# Calculated mean nearest-neighbour distance and density of crystals that contain platinum

The mean nearest-neighbour distance and density of 10 crystals that contain platinum were obtained from PET-MAD-S 1.6 calculations performed with UPET and are collected in the table. Unlike the other quantities, the mean atomic mass follows from the composition alone and was not obtained from the calculations.

| crystal | structure | mean atomic mass (u) | mean nearest-neighbour distance (Å) | density (g/cm³) |
|---|---|---|---|---|
| Na2PtSi2 | P-3m1 | 59.45 | 2.530 | 3.4 |
| CsKPtC2 | P3m1 | 78.22 | 2.171 | 4.9 |
| Na7Pt4Sb | R3 | 88.58 | 2.738 | 5.8 |
| Al2Pt | antifluorite | 83.01 | 2.561 | 8.0 |
| ZrPtSi2 | Pmc2_1 | 85.62 | 2.548 | 8.6 |
| Au3PtSn2Bi2 | P3m1 | 180.17 | 2.809 | 12.6 |
| PtBi | NiAs type | 202.03 | 2.826 | 14.5 |
| PtRu3 | P-6m2 | 124.57 | 2.656 | 14.8 |
| CuPt | WC type | 129.31 | 2.660 | 15.7 |
| CoPtW2 | Pmm2 | 155.42 | 2.684 | 18.2 |

The density ranges from 3.4 g/cm³ for Na2PtSi2 to 18.2 g/cm³ for CoPtW2. The density and the mean atomic mass are found to rise together in most cases.

PtRu3 goes against this: its density is higher than that of Au3PtSn2Bi2 (14.8 g/cm³ against 12.6 g/cm³), yet its mean atomic mass is lower (124.57 u against 180.17 u). The lower density of Au3PtSn2Bi2 compared with PtRu3 is obtained despite its heavier atoms. The reason is the volume per atom, which is 23.77 Å³ for Au3PtSn2Bi2 and 13.96 Å³ for PtRu3. Density being mean atomic mass over volume per atom, the difference in volume decides the result.